## Computed gap between filled and empty levels and change in volume per atom for point defects in crystals that contain oxygen

Calculated values, r2SCAN in the unnamed plane-wave code: gap between filled and empty levels and change in volume per atom for 10 point defects in crystals that contain oxygen, one row per crystal.

| crystal | crystal structure | defect | gap between filled and empty levels (eV) | change in volume (%) |
|---|---|---|---|---|
| Ca3SnO | Pm-3m | 25% Bi | 0.0 | 0.2 |
| Ga4InCu3O8 | Pmm2 | Si-doped, cell of 32 atoms | 0.0 | −0.9 |
| K6Si2O7 | P2_1/c | F-doped, cell of 30 atoms | 0.0 | 5.3 |
| WO3 | P6/mmm | 11.1% Cu | 0.0 | 0.2 |
| BaNiO2 | Cmcm | Fe-doped, cell of 32 atoms | 0.0 | 0.3 |
| Bi2SeO2 | I4/mmm | C-doped, cell of 25 atoms | 0.9 | 4.9 |
| AuPO4 | C2/c | 6.25% Se | 1.2 | 9.8 |
| Ta2O5 | Cmmm | 8.33% Bi | 2.1 | 1.2 |
| In2Si2O7 | C2/m | Sb-doped, cell of 55 atoms | 2.5 | 0.7 |
| Na2O | antifluorite | Li-doped, cell of 48 atoms | 2.7 | −1.2 |

The change in volume per atom does not follow the gap between filled and empty levels in any obvious way here.